## Crystals that contain boron: calculated formation energy and minimum direct gap

The table below lists the formation energy and minimum direct gap of 14 crystals that contain boron, all calculated with PBE+D3(BJ) in CP2K.

\begin{tabular}{lrrr}
\hline
crystal & structure & formation energy (eV/atom) & minimum direct gap (eV) \\
\hline
InB5Sb3N3 & C2 & 0.2366 & 0.61 \\
BN & zinc blende & -1.3400 & 8.80 \\
Al3B3P2N4 & Amm2 & -0.4893 & 1.28 \\
NaBCl4 & Cmcm & -1.3803 & 5.80 \\
SrAl2B2Se7 & R32 & -0.5050 & 1.85 \\
Ga2InB2As5 & I-4m2 & 0.0658 & 0.20 \\
AlBPN & R3m & -0.8430 & 1.80 \\
AlB7N8 & Imm2 & -1.0043 & 2.82 \\
AlB5Sb3N3 & C2 & 0.1836 & 0.89 \\
GaB4P5 & Cm & -0.3494 & 0.54 \\
AlB2N3 & Amm2 & -0.7048 & 2.62 \\
AlB5As3N3 & C2 & -0.1520 & 1.54 \\
B3SbP2 & Imm2 & -0.1274 & 0.85 \\
BPO4 & I222 & -2.0215 & 6.28 \\
\hline
\end{tabular}

At one end of the range sits InB5Sb3N3, whose formation energy is 0.2366 eV/atom, and at the other end sits BPO4, with -2.0215 eV/atom. As a rule, though not in every case, the crystals with a larger minimum direct gap are those with a lower formation energy. A counterexample is AlB5Sb3N3, whose minimum direct gap (0.89 eV) is larger than that of GaB4P5 (0.54 eV) but whose formation energy (0.1836 eV/atom) is higher than the value for GaB4P5 (-0.3494 eV/atom). The mean formation energy is 0.0976 eV/atom among the 3 crystals that contain antimony and -0.7931 eV/atom among those that do not.